Here we look at 12 crystals of the Cu3Au type. Their linear thermal expansion coefficient at 300 K, transverse speed of sound and density were calculated with PBEsol in VASP 6.6.1 and are given in the table.

```
crystal  linear thermal expansion at 300 K (×10⁻⁶/K)  transverse speed of sound (km/s)  density (g/cm³)
Ag3Pb                                             24                               1.3            11.47
Au3Rh                                             12                               1.3            17.92
AuPt3                                              9                               1.7            20.99
MgAg3                                             18                               2.0             8.51
InPt3                                             10                               2.0            18.26
ScPt3                                              9                               2.5            16.94
AgMo3                                              8                               3.0            10.68
NbZn3                                             11                               3.1             8.23
Ni3Ge                                             12                               3.2             9.42
TaIr3                                              6                               3.2            21.45
NbIr3                                              6                               3.4            19.00
VIr3                                               7                               3.5            19.05
```

As a rule of thumb for this table, the linear thermal expansion coefficient at 300 K is smaller in crystals whose transverse speed of sound is higher. Ni3Ge and AuPt3 go against this. Although Ni3Ge has the higher transverse speed of sound of the two, 3.2 km/s against 1.7 km/s, its linear thermal expansion coefficient at 300 K is larger, 12 ×10⁻⁶/K against 9 ×10⁻⁶/K. Likewise, NbZn3 has a higher transverse speed of sound than ScPt3 (3.1 km/s and 2.5 km/s, respectively), while its linear thermal expansion coefficient at 300 K is larger (11 ×10⁻⁶/K against 9 ×10⁻⁶/K). If we split the table, the 3 crystals that contain silver come to a mean linear thermal expansion coefficient at 300 K of 17 ×10⁻⁶/K, compared with 9 ×10⁻⁶/K for the others.